## Computed lattice parameter a and density of crystals of space group Fm-3m that contain bromine

The following lattice parameter a and density of 7 crystals of space group Fm-3m that contain bromine were calculated with VASP 6.6.1 at the PBEsol level.

```
crystal       a (Å)  density (g/cm³)
Cs2RbAlBr6  11.3475            3.899
Cs2AgBiBr6  11.1871            5.039
SrHfBr6     11.1652            3.557
Cs2AgSbBr6  11.0841            4.756
HgPbBr6     10.9972            4.431
Cs2InAgBr6  10.9108            4.950
Cs2SnBr6    10.8159            4.535
```

Knowing the lattice parameter a of a crystal here says little about its density.